## Crystals that contain niobium compared by elastic constant C13, density and bulk modulus

Here we compare 7 crystals that contain niobium. For each one the table gives the elastic constant C13, density and bulk modulus. The values come from PBEsol calculations in the unnamed code.

```
crystal,structure,C13 (GPa),density (g/cm³),bulk modulus (GPa)
NbMo3N4,P-6m2,223,9.056,369
NbPtRh2,P4/mmm,209,14.065,285
Nb2P3,P-6m2,133,5.649,156
Nb4SeS3,P-6m2,129,7.208,184
Ta3NbC4,P4/mmm,123,12.954,339
Li4TaNb2BiO12,R3,75,6.144,118
TaNbS8,P422,19,4.841,74
```

Crystals with a higher bulk modulus mostly have a higher elastic constant C13 as well. An exception is Ta3NbC4 against Nb2P3. Its bulk modulus is higher (339 GPa against 156 GPa), yet its elastic constant C13 is lower (123 GPa against 133 GPa). The 3 crystals that contain tantalum have a mean elastic constant C13 of 72 GPa. The others have a mean of 174 GPa. TaNbS8 shows the lowest elastic constant C13, 19 GPa. NbMo3N4 shows the highest, 223 GPa.